### Calculated density of states near the Fermi level, substitution energy, distance to the site's neighbours and change in volume per atom of cadmium-doped crystals

The table below lists 14 cadmium-doped crystals with their density of states near the Fermi level, substitution energy, distance to the site's neighbours and change in volume per atom. All values were calculated with PBE in GPAW 26.7.0.

```
crystal   crystal structure                                                               defect  DOS within 0.4 eV of the Fermi level (states/eV per atom)  substitution energy (eV)  mean distance to neighbours (Å)  change in volume (%)
AlInBAs3               P3m1                                           Cd-doped, cell of 24 atoms                                                       0.11                     0.307                           2.5819                -1.304
LiZnSb                 Pmmn  Cd-doped, +0.5% biaxial strain in the (100) plane, cell of 24 atoms                                                       0.15                     1.517                           3.1636                 2.035
LiAg2                 P-3m1                                           Cd-doped, cell of 27 atoms                                                       0.27                    -0.002                           2.8933                 1.404
LiScSn         half-Heusler                                           Cd-doped, cell of 24 atoms                                                       0.28                     0.325                           2.8709                 2.259
ZnAl4Cu                I422                                           Cd-doped, cell of 24 atoms                                                       0.28                     1.395                           2.7753                 4.130
AlCu3            Cu3Au type                                           Cd-doped, cell of 32 atoms                                                       0.30                     0.855                           2.7132                 2.263
GaTe              NiAs type                                           Cd-doped, cell of 36 atoms                                                       0.30                    -0.015                           3.0224                 0.239
LiZn                  Fd-3m                                           Cd-doped, cell of 32 atoms                                                       0.32                    -0.013                           2.7621                 1.829
Al2Cu                I4/mcm                                           Cd-doped, cell of 24 atoms                                                       0.36                     0.649                           3.0083                 1.711
Ga2InAu2           P6_3/mmc                                           Cd-doped, cell of 30 atoms                                                       0.37                     0.166                           2.8961                -0.139
Al4CuRh                I422                                           Cd-doped, cell of 24 atoms                                                       0.42                     0.791                           3.0384                 1.587
Ta2Ga3                 P4/m                                           Cd-doped, cell of 30 atoms                                                       0.45                     0.566                           2.9199                 0.784
GaNi              CsCl type                                           Cd-doped, cell of 32 atoms                                                       0.48                     0.741                           2.6520                 1.413
Ti2GaAs3              P-6m2                                           Cd-doped, cell of 24 atoms                                                       0.52                    -0.184                           2.9137                -1.373
```

On the whole, a larger change in volume per atom goes with a higher substitution energy in this table. Expect some exceptions. Not every pair follows this. For Cd-doped LiZn the change in volume per atom is 1.829 % and the substitution energy is -0.013 eV. For Cd-doped Ta2Ga3 they are 0.784 % and 0.566 eV. So the larger change in volume per atom here comes with the lower substitution energy. Averaged over the 3 crystals that contain zinc, the substitution energy is 0.966 eV, compared with 0.382 eV for the rest. We consider neutral defects only, with energies for atoms exchanged with the pure elements.